Here you'll find 8 sheets that contain selenium. For each, the density of states near the Fermi level and work function were calculated with r2SCAN in VASP. The structures used here come from an earlier relaxation with r2SCAN+D3(BJ).

\begin{tabular}{lrrr}
\hline
crystal & form & DOS within 0.2 eV of the Fermi level (states/eV per atom) & work function (eV) \\
\hline
TiSnSe3S & single layer & 0.180 & 5.99 \\
NbSe2 & single layer & 0.909 & 5.70 \\
TaMoSe2S2 & 2 layers & 0.482 & 5.63 \\
NbWSe4 & 2 layers & 0.472 & 5.54 \\
TiSeS & single layer & 0.235 & 5.53 \\
TiSe2 & 5 layers & 0.229 & 5.47 \\
ZrHfTe2Se2 & single layer & 0.107 & 5.00 \\
V2Se & 3 layers & 0.750 & 4.08 \\
\hline
\end{tabular}

At 0.909 states/eV per atom, the density of states near the Fermi level of NbSe2 is the highest density of states near the Fermi level here. The lowest density of states near the Fermi level is that of ZrHfTe2Se2, at 0.107 states/eV per atom. The density of states near the Fermi level doesn't follow the work function in any obvious pattern across this table.

NbSe2 and TaMoSe2S2 nearly match in work function (5.70 eV and 5.63 eV), while their values of density of states near the Fermi level, 0.909 states/eV per atom and 0.482 states/eV per atom, are clearly apart. For the 3 crystals that contain titanium, the mean density of states near the Fermi level comes to 0.215 states/eV per atom. The remaining crystals average 0.544 states/eV per atom.